## Computed outward shift of the neighbours, maximum gap near the Fermi level and defect formation energy of selected point defects in crystals that contain zinc

For 11 point defects in crystals that contain zinc, the outward shift of the neighbours, maximum gap near the Fermi level and defect formation energy were calculated with PBEsol using the unnamed plane-wave code, and the results are collected in the table below.

| crystal | crystal structure | defect | mean outward shift of neighbours (Å) | max. gap near the Fermi level (eV) | defect formation energy (eV) |
|---|---|---|---|---|---|
| Mg5ZnO6 | Cm | Mg vacancy (site 5 of 5), cell of 35 atoms | 0.183 | 2.7 | 8.2 |
| Zn3Hg2S5 | R3m | Hg-on-Zn antisite (site 3 of 3), cell of 30 atoms | 0.173 | 0.3 | 1.2 |
| Zn2Cd3TeS4 | I-4m2 | Zn vacancy, cell of 29 atoms | 0.028 | 1.1 | 3.3 |
| Mg2ZnO3 | P-3m1 | O vacancy (next to 3 Mg and 3 Zn), cell of 23 atoms | −0.040 | 1.9 | 5.3 |
| MgZnO2 | R3m | O vacancy (next to 3 Mg and 1 Zn), cell of 27 atoms | −0.058 | 1.9 | 5.3 |
| ZnAl3GaCdO8 | R3m | O vacancy (next to 3 Al and 1 Zn), cell of 27 atoms | −0.060 | 1.5 | 6.0 |
| InGaZnO4 | Imma | Zn-on-In antisite, cell of 28 atoms | −0.073 | 1.4 | 1.9 |
| ScZn3GaO6 | R3m | O vacancy (site 3 of 6), cell of 32 atoms | −0.133 | 0.8 | 4.2 |
| ZnBe2Cd3Te6 | P1 | Zn-on-Cd antisite (site 1 of 3), cell of 36 atoms | −0.136 | 1.4 | −0.1 |
| CaZnO2 | P3m1 | Zn-on-Ca antisite (site 1 of 3), cell of 36 atoms | −0.191 | 1.4 | 2.6 |
| MgZn4Se4S | R3m | Se vacancy (site 3 of 4), cell of 29 atoms | −0.311 | 1.6 | 3.5 |

The largest maximum gap near the Fermi level here is that of the Mg vacancy in Mg5ZnO6, 2.7 eV, and the smallest is found for the Hg-on-Zn antisite in Zn3Hg2S5, 0.3 eV. If the crystals are compared in pairs, the one with the higher defect formation energy usually also has the larger maximum gap near the Fermi level. Compare the O vacancy in ScZn3GaO6 with the Zn-on-In antisite in InGaZnO4: the O vacancy in ScZn3GaO6 has the higher defect formation energy (4.2 eV against 1.9 eV) but the smaller maximum gap near the Fermi level (0.8 eV against 1.4 eV). The Zn vacancy in Zn2Cd3TeS4 and the Zn-on-Cd antisite in ZnBe2Cd3Te6 also go against the trend. The defect formation energy of the Zn vacancy in Zn2Cd3TeS4 is higher than that of the Zn-on-Cd antisite in ZnBe2Cd3Te6 (3.3 eV and −0.1 eV respectively), but the maximum gap near the Fermi level of the Zn vacancy in Zn2Cd3TeS4, at 1.1 eV, is smaller than the 1.4 eV found for the Zn-on-Cd antisite in ZnBe2Cd3Te6. We treat the defects as neutral and give their energies for exchange of atoms with the pure elements.